### Results for crystals with the zinc-blende structure: minimum direct gaps

The table lists the minimum direct gaps of 6 crystals with the zinc-blende structure, calculated with revPBE in GPAW. Before these calculations, we relax all crystal structures with PBE. The mean atomic mass in the table follows from the formula and is not a calculated result.

| crystal | mean atomic mass (u) | minimum direct gap (eV) |
|---|---|---|
| CdTe | 120.00 | 0.7 |
| CdSe | 95.69 | 0.6 |
| CuBr | 71.72 | 0.2 |
| GaP | 50.35 | 1.7 |
| ZnS | 48.72 | 2.1 |
| TiC | 29.94 | 0.5 |

The minimum direct gap ranges from 0.2 eV for CuBr to 2.1 eV for ZnS. Across these crystals, knowing the mean atomic mass tells little about the minimum direct gap.